We calculated the formation energy, maximum zone-centre phonon frequency without LO shift and elastic constant C12 of 7 crystals that contain platinum with PBEsol, using the unnamed code, and collected the results in this table.

| crystal | structure | formation energy (eV/atom) | max. phonon at Γ, no LO shift (cm⁻¹) | C12 (GPa) |
|---|---|---|---|---|
| TiPtGe | half-Heusler | -0.898 | 247.1 | 139 |
| AlNiPt | I4mm | -0.639 | 334.6 | 167 |
| Ta3Pt | Pm-3n | -0.426 | 232.8 | 134 |
| Mn3AlPt4 | Im-3m | -0.403 | 255.3 | 220 |
| Pt2Bi3Sb | R-3 | -0.292 | 157.0 | 79 |
| NbPtMo2 | P4_2/mmc | -0.216 | 319.0 | 158 |
| PtWSi | half-Heusler | 0.273 | 255.3 | 222 |

Among these, PtWSi has the highest elastic constant C12 (222 GPa) and Pt2Bi3Sb has the lowest elastic constant C12 (79 GPa). There is a general tendency here: the elastic constant C12 is mostly higher where the maximum zone-centre phonon frequency without LO shift is higher. Not every pair fits. The maximum zone-centre phonon frequency without LO shift of AlNiPt is higher than that of PtWSi (334.6 cm⁻¹ against 255.3 cm⁻¹), and still the elastic constant C12 of AlNiPt is lower (167 GPa against 222 GPa).